**Ionisation energy, band gap, energy above the bulk and layer spacing computed for a set of sheets that contain selenium**

The ionisation energy, band gap, energy above the bulk and layer spacing of 7 sheets that contain selenium were computed at the LDA level with SIESTA 5.4.2. The table below collects the results.

| crystal | form | ionisation energy (eV) | band gap (eV) | energy above the bulk (J/m²) | layer spacing (Å) |
|---|---|---|---|---|---|
| Bi2Te2Se | 3 layers | 5.221 | 0.37 | 0.369 | 9.865 |
| WSe2 | 2 layers | 5.214 | 1.21 | 0.348 | 6.332 |
| Bi4Te3Se3 | 2 layers | 5.541 | 0.48 | 0.326 | 9.748 |
| As2Se3 | 2 layers | 5.415 | 0.40 | 0.320 | 9.036 |
| W2Se3S | 2 layers | 5.648 | 1.33 | 0.289 | 6.399 |
| Y2Se3 | 2 layers | 6.725 | 1.75 | 0.179 | 9.404 |
| GaSe | 3 layers | 5.480 | 1.28 | 0.169 | 7.948 |

At 1.75 eV, Y2Se3 showed the largest band gap of the table. Bi2Te2Se showed the smallest band gap, at 0.37 eV. A higher energy above the bulk generally went together with a smaller band gap. WSe2 was an exception when compared with As2Se3. Its energy above the bulk was higher, 0.348 J/m² against 0.320 J/m², and yet its band gap was larger, 1.21 eV against 0.40 eV.